**Ionisation energy and minimum direct gap calculated for sheets that contain selenium**

All values of ionisation energy and minimum direct gap in this table come from PBE+D3 calculations performed with GPAW on 9 sheets that contain selenium. Prior to computing the properties, each structure was relaxed with PBE+D3(BJ).

```
crystal                             form  ionisation energy (eV)  minimum direct gap (eV)
Bi2Se3                      single layer                     5.9                    1.279
SnSe2            turned 180°, Se over Se                     5.8                    1.035
InSe       turned 180°, Se over a hollow                     5.6                    1.077
Sb2Se3                          2 layers                     4.8                    0.908
InCuP2Se6                   single layer                     5.0                    0.606
ZnSe                        single layer                     5.9                    2.376
As2Se3                          2 layers                     4.9                    0.837
GaIn2Se3                        2 layers                     5.4                    1.185
Ga2SeS                          2 layers                     5.4                    1.885
```

There is a general tendency for the ionisation energy to be higher where the minimum direct gap is larger. An exception is Ga2SeS: its minimum direct gap (1.885 eV) is larger than that of SnSe2 (1.035 eV), yet its ionisation energy, 5.4 eV, is lower than that of SnSe2 (5.8 eV). A further counterexample is given by Sb2Se3 relative to InCuP2Se6. Here the larger minimum direct gap belongs to Sb2Se3 (0.908 eV vs. 0.606 eV), and yet Sb2Se3 has a lower ionisation energy, 4.8 eV as opposed to 5.0 eV. With 2.376 eV, ZnSe shows the largest minimum direct gap in the table, while the smallest minimum direct gap, 0.606 eV, belongs to InCuP2Se6.